Below are the band gaps of 12 crystals of space group P-4m2 that contain phosphorus. They were calculated with GPAW 26.7.0, using r2SCAN+D3(BJ). All structures used here had been relaxed beforehand with PBEsol. The mean atomic mass followed from the formula and was not part of the calculated results.

| crystal | band gap (eV) | mean atomic mass (u) |
|---|---|---|
| AlSbP2 | 0.000 | 52.7 |
| In2AsP | 0.572 | 83.9 |
| GaBP2 | 0.632 | 35.6 |
| AlBP2 | 0.874 | 24.9 |
| RbCaInP2 | 1.171 | 60.5 |
| GaInP2 | 1.442 | 61.6 |
| Ga2AsP | 1.540 | 61.3 |
| Ga3InP4 | 1.793 | 56.0 |
| Al3GaAs2P2 | 1.845 | 45.3 |
| Al3InP4 | 1.874 | 40.0 |
| AlInP2 | 1.911 | 50.9 |
| GaAlP2 | 1.912 | 39.7 |

In these results, band gap and mean atomic mass did not appear to be related in any clear way. GaAlP2 had the largest band gap in the table (1.912 eV), and AlSbP2 had the smallest band gap (0.000 eV).